Properties of crystals that contain lead: effective hole mass, minimum direct gap and effective electron mass

For 14 crystals that contain lead, the effective hole mass, minimum direct gap and effective electron mass were computed with PBEsol using Quantum ESPRESSO, and the results are given in the table. The mean atomic mass is not a calculated result but follows directly from the chemical formula. From calculations alone, it cannot be told whether all of these crystals can be made, and a number of them exist only on paper.

```
crystal    structure  mean atomic mass (u)  hole mass (mₑ)  minimum direct gap (eV)  electron mass (mₑ)
Rb2SnPbI6     P4/mmm                125.82             0.1                      0.6               0.105
CdPbSe2       P6_3mc                119.39             0.9                      1.2               0.256
PbS         P6_3/mmc                119.63             0.3                      1.3               0.262
Zr2Pb3O7      I4/mmm                 76.34             0.5                      2.0               0.402
CdPbTe2          R3m                143.70             0.4                      1.3               0.414
Ca2PbO4       I4/mmm                 50.19             1.3                      1.9               0.426
LaScPbO4        I4mm                 65.01             0.9                      2.1               0.486
CaLi2PbO4      I-42m                 40.64             3.5                      1.7               0.534
GePbB2O6         R-3                 39.74             1.9                      4.3               0.570
ZrGa2PbO6        R32                 53.39             1.5                      2.6               0.731
HfTiPb2O6      Fm-3m                 73.68             0.4                      2.5               0.786
PbTiO3          Amm2                 60.61             0.5                      2.3               0.820
MgWPb2O6       Fm-3m                 71.85             0.5                      2.7               0.949
MoPbO4        I4_1/a                 61.19             1.3                      2.7               0.961
```

Of the crystals listed, GePbB2O6 has the largest minimum direct gap, at 4.3 eV, and Rb2SnPbI6 has the smallest, at 0.6 eV. There is a general tendency for the effective electron mass to be larger when the minimum direct gap is larger.

Compared with PbTiO3, GePbB2O6 has a larger minimum direct gap (4.3 eV versus 2.3 eV) but a smaller effective electron mass (0.570 mₑ versus 0.820 mₑ), contrary to the general pattern. Separating the 10 crystals that contain oxygen from the rest gives mean minimum direct gap values of 2.5 eV and 1.1 eV respectively.